Listed below are 8 crystals of space group P4mm together with their Young's modulus and density. All values were obtained from SevenNet-l3i5 calculations performed in SevenNet.

| crystal | Young's modulus (GPa) | density (g/cm³) |
|---|---|---|
| Co2PdPt | 200.47 | 12.812 |
| MnAlCoCu | 147.21 | 6.942 |
| CeYCu4Si2Ge2 | 122.04 | 6.819 |
| HfTiPb2O6 | 107.91 | 8.795 |
| Fe2Co3Pt3 | 206.64 | 14.216 |
| CaPd2AsP | 60.69 | 6.488 |
| Ti3VCN3 | 368.11 | 5.387 |
| LaYCu2Sb4 | 63.08 | 7.255 |

The density does not follow the Young's modulus in any evident way within this set.